# Computed surface energy and mean nearest-neighbour distance of selected films with (110) faces

In the table, calculated values of the surface energy and mean nearest-neighbour distance are given for 18 films with (110) faces. The calculations were performed with MACE at the MACE-MPA-0 level.

```json
[
  {"crystal": "Pb2SeS(110)", "crystal structure": "P4/mmm", "film": "12.2 Å", "surface energy (J/m²)": 0.132, "mean nearest-neighbour distance (Å)": 2.819},
  {"crystal": "InSb(110)", "crystal structure": "zinc blende", "film": "11.7 Å", "surface energy (J/m²)": 0.418, "mean nearest-neighbour distance (Å)": 2.843},
  {"crystal": "AlCuS2(110)", "crystal structure": "I-42d", "film": "5.7 Å", "surface energy (J/m²)": 0.472, "mean nearest-neighbour distance (Å)": 2.233},
  {"crystal": "Si2Sn(110)", "crystal structure": "I4/mmm", "film": "11.8 Å", "surface energy (J/m²)": 0.479, "mean nearest-neighbour distance (Å)": 2.627},
  {"crystal": "SnAs(110)", "crystal structure": "rock salt", "film": "6.1 Å", "surface energy (J/m²)": 0.509, "mean nearest-neighbour distance (Å)": 2.825},
  {"crystal": "SrSi2(110)", "crystal structure": "I4_1/amd", "film": "14.0 Å", "surface energy (J/m²)": 0.671, "mean nearest-neighbour distance (Å)": 2.601},
  {"crystal": "TaNbGa6(110)", "crystal structure": "Cmme", "film": "4.6 Å", "surface energy (J/m²)": 1.042, "mean nearest-neighbour distance (Å)": 2.587},
  {"crystal": "NbCrO4(110)", "crystal structure": "I4_1md", "film": "7.0 Å", "surface energy (J/m²)": 1.087, "mean nearest-neighbour distance (Å)": 1.928},
  {"crystal": "MnNiSb(110)", "crystal structure": "half-Heusler", "film": "10.4 Å", "surface energy (J/m²)": 1.091, "mean nearest-neighbour distance (Å)": 2.521},
  {"crystal": "MnAlNiSi(110)", "crystal structure": "F-43m", "film": "8.0 Å", "surface energy (J/m²)": 1.268, "mean nearest-neighbour distance (Å)": 2.421},
  {"crystal": "InN(110)", "crystal structure": "rock salt", "film": "16.5 Å", "surface energy (J/m²)": 1.403, "mean nearest-neighbour distance (Å)": 2.297},
  {"crystal": "Al2CoCu(110)", "crystal structure": "Cmme", "film": "4.2 Å", "surface energy (J/m²)": 1.424, "mean nearest-neighbour distance (Å)": 2.448},
  {"crystal": "NiPd(110)", "crystal structure": "P4/mmm", "film": "11.3 Å", "surface energy (J/m²)": 1.802, "mean nearest-neighbour distance (Å)": 2.581},
  {"crystal": "Al2CoIr(110)", "crystal structure": "Heusler", "film": "8.3 Å", "surface energy (J/m²)": 1.956, "mean nearest-neighbour distance (Å)": 2.506},
  {"crystal": "Nb(110)", "crystal structure": "bcc", "film": "18.5 Å", "surface energy (J/m²)": 2.054, "mean nearest-neighbour distance (Å)": 2.873},
  {"crystal": "FeNi(110)", "crystal structure": "P4/nmm", "film": "3.5 Å", "surface energy (J/m²)": 2.139, "mean nearest-neighbour distance (Å)": 2.398},
  {"crystal": "HfOs(110)", "crystal structure": "CsCl type", "film": "9.1 Å", "surface energy (J/m²)": 2.256, "mean nearest-neighbour distance (Å)": 2.744},
  {"crystal": "W3Mo4(110)", "crystal structure": "C2/m", "film": "8.6 Å", "surface energy (J/m²)": 3.172, "mean nearest-neighbour distance (Å)": 2.666}
]
```

The mean nearest-neighbour distance and the surface energy appear to be unrelated within this set. The mean nearest-neighbour distance of InSb(110), 2.843 Å, is close to that of Nb(110), 2.873 Å. The surface energy, however, is 0.418 J/m² for InSb(110) and 2.054 J/m² for Nb(110).